## Crystals of space group P-62m that contain silicon: formation energy and lattice parameter a

Calculated formation energy and lattice parameter a of 9 crystals of space group P-62m that contain silicon (MACE-MPA-0, MACE).

```
crystal  formation energy (eV/atom)  a (Å)
TiCoSi                        -0.80   6.08
TaPdSi                        -0.57   6.39
NbMnSi                        -0.59   6.43
Pd2Si                         -0.69   6.50
ZrPdSi                        -0.95   6.65
ScAgSi                        -0.53   6.84
LuAgSi                        -0.57   6.97
ZrWSi                         -0.60   6.98
ZrMoSi                        -0.74   7.04
```

At 7.04 Å, the lattice parameter a of ZrMoSi is the largest lattice parameter a in the table. At 6.08 Å, that of TiCoSi is the smallest lattice parameter a. Across the table, lattice parameter a and formation energy vary without a clear relation. For the 3 crystals that contain zirconium, the lattice parameter a averages 6.89 Å. The remaining crystals average 6.54 Å.